The following data cover 10 niobium-doped crystals. For each crystal they give the distance to the site's neighbours and density of states near the Fermi level, calculated with PBE in the unnamed plane-wave code.

<table>
<tr><th>crystal</th><th>crystal structure</th><th>defect</th><th>mean distance to neighbours (Å)</th><th>DOS within 0.4 eV of the Fermi level (states/eV per atom)</th></tr>
<tr><td>TiSi</td><td>Cmmm</td><td>Nb-doped, cell of 32 atoms</td><td>2.7884</td><td>0.638</td></tr>
<tr><td>Hf3TiN2</td><td>Cc</td><td>Nb-doped, cell of 36 atoms</td><td>2.2003</td><td>0.464</td></tr>
<tr><td>TiTaAl4</td><td>Amm2</td><td>Nb-doped, cell of 36 atoms</td><td>2.8564</td><td>0.442</td></tr>
<tr><td>HfTi5N6</td><td>C2/m</td><td>Nb-doped, cell of 36 atoms</td><td>2.2070</td><td>0.415</td></tr>
<tr><td>Ta2VB6</td><td>R-3m</td><td>Nb-doped, cell of 36 atoms</td><td>2.4410</td><td>0.384</td></tr>
<tr><td>Ti3Al2W3C4</td><td>P-3m1</td><td>Nb-doped, cell of 48 atoms</td><td>2.1420</td><td>0.362</td></tr>
<tr><td>NiMoP2</td><td>P6_3/mmc</td><td>Nb-doped, cell of 32 atoms</td><td>2.5781</td><td>0.334</td></tr>
<tr><td>Zr2Hf3N5</td><td>R-3m</td><td>Nb-doped, cell of 30 atoms</td><td>2.3088</td><td>0.333</td></tr>
<tr><td>HfTiSi4</td><td>F222</td><td>Nb-doped, cell of 36 atoms</td><td>2.7189</td><td>0.328</td></tr>
<tr><td>TiTa3C4</td><td>Pmmm</td><td>Nb-doped, cell of 32 atoms</td><td>2.2461</td><td>0.311</td></tr>
</table>

Nb-doped TiTaAl4 shows the largest distance to the site's neighbours in the table, with 2.8564 Å. Nb-doped Ti3Al2W3C4 lies at the other end, with 2.1420 Å. Within this table, the density of states near the Fermi level and the distance to the site's neighbours show no evident correlation.